**Point defects in crystals that contain copper: calculated substitution energy, change in volume per atom and distance to the site's neighbours**

This table reports calculated substitution energy, change in volume per atom and distance to the site's neighbours for 13 point defects in crystals that contain copper. The calculations used SevenNet-l3i5 in SevenNet.

```
crystal     crystal structure                      defect  substitution energy (eV)  change in volume (%)  mean distance to neighbours (Å)
Cu3SbS4                 I-42m  Ti-doped, cell of 32 atoms                    -3.081                -1.893                            2.310
Zr2CuSb3                P-4m2  As-doped, cell of 24 atoms                    -0.301                -1.624                            2.788
SrCuSb               P6_3/mmc  Se-doped, cell of 24 atoms                    -0.772                -0.818                            2.707
NbCuPd6                P4/mmm  Co-doped, cell of 32 atoms                     0.886                -0.207                            2.775
CdCu2SnSe4              I-42m  Sb-doped, cell of 32 atoms                     0.741                 0.334                            2.679
Al5Cu                   P-3m1  Ge-doped, cell of 24 atoms                     0.335                 0.411                            2.796
Ni4CuAuSn2               R-3m  Li-doped, cell of 32 atoms                    -0.623                 0.679                            2.852
Cu3PSe4                Pmn2_1  Mn-doped, cell of 32 atoms                    -0.381                 1.083                            2.493
CuBS2                   I-42d  Se-doped, cell of 32 atoms                     0.502                 1.216                            2.078
Hf2Al3Cu                 R-3m  In-doped, cell of 24 atoms                     0.789                 1.447                            2.672
NiCu                   P4/mmm  Pd-doped, cell of 32 atoms                    -0.408                 1.515                            2.592
BaCu2As2               I4/mmm  Sb-doped, cell of 25 atoms                     0.083                 2.001                            2.774
Cu2Sb                  P4/nmm  Mg-doped, cell of 24 atoms                    -0.113                 2.301                            2.791
```

No clear relation between substitution energy and change in volume per atom is apparent in this table. The smallest change in volume per atom in the table is that of Ti-doped Cu3SbS4 (-1.893 %), and the largest change in volume per atom is that of Mg-doped Cu2Sb (2.301 %).